# Crystals of three elements compared by effective hole mass and minimum direct gap

The table below lists the effective hole mass and minimum direct gap of 13 crystals of three elements, all calculated with vdW-DF in SIESTA 5.4.2. The crystal structures had been relaxed with r2SCAN before these calculations.

```
crystal            hole mass (mₑ)  minimum direct gap (eV)
Sc5GaN6 (C2/m)              0.373                     0.58
LaNbS4 (C2/c)               0.487                     0.63
ZrPbN2 (P4/nmm)             0.281                     0.86
HfPbN2 (P4/nmm)             0.276                     0.87
ScCu3Se3 (R-3)              0.329                     0.94
MgCd2Se3 (Cmc2_1)           0.372                     1.47
HfSiO4 (R-3m)               0.966                     1.83
HfTiO4 (R-3m)               0.659                     1.88
YNbO4 (P-4m2)               1.423                     2.09
HfSnO4 (R-3m)               1.123                     2.89
La3AlO6 (Amm2)              5.518                     3.12
ScInO3 (R32)                1.469                     3.32
ZrHfO4 (R-3m)               0.731                     3.70
```

Of the crystals in the table, La3AlO6 has the largest effective hole mass, 5.518 mₑ, and HfPbN2 has the smallest, 0.276 mₑ. In most cases, the crystal with the larger minimum direct gap also has the larger effective hole mass. HfPbN2 and Sc5GaN6 go against this. The minimum direct gap is larger for HfPbN2 (0.87 eV) than for Sc5GaN6 (0.58 eV), whereas the effective hole mass of HfPbN2, 0.276 mₑ, is smaller than that of Sc5GaN6, 0.373 mₑ. Among the crystals that contain oxygen, 7 in number, the effective hole mass averages 1.698 mₑ. The other crystals average 0.353 mₑ.